# Calculated values of density and maximum zone-centre phonon frequency without LO shift for crystals that contain lithium

In the table that follows, 6 crystals that contain lithium are listed together with their density and maximum zone-centre phonon frequency without LO shift. These values were not measured but calculated, with PBE+U in SIESTA.

```
crystal    structure  density (g/cm³)  max. phonon at Γ, no LO shift (cm⁻¹)
Na2LiFeF6      P-3m1              2.8                                 670.2
K2LiFeF6       P-3m1              2.8                                 616.2
LiCoO2          R-3m              4.9                                 589.4
LiTl2FeF6      P-3m1              6.0                                 576.6
Cs2LiFeF6      P-3m1              4.1                                 537.2
LiCoSeO          R3m              5.2                                 426.8
```

The values of the maximum zone-centre phonon frequency without LO shift spanned the range between LiCoSeO, with 426.8 cm⁻¹, and Na2LiFeF6, with 670.2 cm⁻¹. The maximum zone-centre phonon frequency without LO shift and the density largely ran against each other: a higher maximum zone-centre phonon frequency without LO shift usually came with a lower density. This did not hold for LiCoO2 and Cs2LiFeF6. The maximum zone-centre phonon frequency without LO shift of LiCoO2 was higher (589.4 cm⁻¹ against 537.2 cm⁻¹), while its density was higher (4.9 g/cm³ against 4.1 g/cm³).